Mean nearest-neighbour distance, minimum direct gap and surface energy in films that contain tellurium

The table lists the calculated mean nearest-neighbour distance, minimum direct gap and surface energy of 9 films that contain tellurium, obtained with PBEsol in GPAW.

\begin{tabular}{lrrrrr}
\hline
crystal & crystal structure & film & mean nearest-neighbour distance (Å) & minimum direct gap (eV) & surface energy (J/m²) \\
\hline
CdPbTeSe(11-20) & P3m1 & 11.6 Å & 2.7143 & 1.41 & 0.177 \\
Bi2TeO2(101) & I4/mmm & 11.4 Å & 2.4014 & 0.70 & 0.504 \\
ZnCd2Te2S(11-20) & P3m1 & 4.3 Å & 2.5078 & 2.11 & 0.250 \\
SnPbTeSe(11-20) & R3m & 8.7 Å & 2.8382 & 0.78 & 0.323 \\
GaAgTe2(110) & I-42d & 4.4 Å & 2.5790 & 1.84 & 0.283 \\
Sc2GeTe2Se2(010) & Imm2 & 8.6 Å & 2.6580 & 0.69 & 0.358 \\
Ge3Sn2Te3S2(010) & Cm & 8.3 Å & 2.6655 & 0.74 & 0.302 \\
CaTe(001) & rock salt & 18.9 Å & 3.1221 & 1.50 & 0.353 \\
LiSbTe2(100) & P-42\_1m & 7.3 Å & 2.7435 & 0.94 & 0.286 \\
\hline
\end{tabular}

The minimum direct gap ranges from 0.69 eV for Sc2GeTe2Se2(010) to 2.11 eV for ZnCd2Te2S(11-20). Crystals with a higher surface energy generally have a smaller minimum direct gap. GaAgTe2(110) departs from this: its surface energy is higher than that of CdPbTeSe(11-20) (0.283 J/m² against 0.177 J/m²), yet its minimum direct gap is larger (1.84 eV against 1.41 eV). The surface energy of GaAgTe2(110) (0.283 J/m²) is close to that of LiSbTe2(100) (0.286 J/m²), while the minimum direct gap is 1.84 eV and 0.94 eV respectively.